I ran LDA calculations in VASP 6.6.1 for 7 sheets that contain indium, and the table gives their band gap and ionisation energy. For the structures, I used the result of a relaxation with PBE+D3(BJ) done before these runs.

| crystal | form | band gap (eV) | ionisation energy (eV) |
|---|---|---|---|
| In2NCl | single layer | 1.0 | 5.87 |
| InBrO | 2 layers | 2.0 | 7.33 |
| InS | parallel, S over S | 1.4 | 6.37 |
| GaInSeS | 4 layers | 0.7 | 5.79 |
| GaInSe2 | 4 layers | 0.6 | 5.68 |
| GaInS2 | 2 layers | 1.4 | 6.12 |
| GaInTeSe | 2 layers | 0.8 | 5.38 |

At the top of the band gap range is InBrO with 2.0 eV, and at the bottom is GaInSe2 with 0.6 eV. The band gap and the ionisation energy tend to move together in this set: crystals with a larger band gap usually have a higher ionisation energy. GaInTeSe does not follow this: its band gap is larger than that of GaInSeS (0.8 eV against 0.7 eV), yet its ionisation energy is lower (5.38 eV against 5.79 eV). The 3 crystals that contain selenium have a mean band gap of 0.7 eV, the others a mean of 1.4 eV.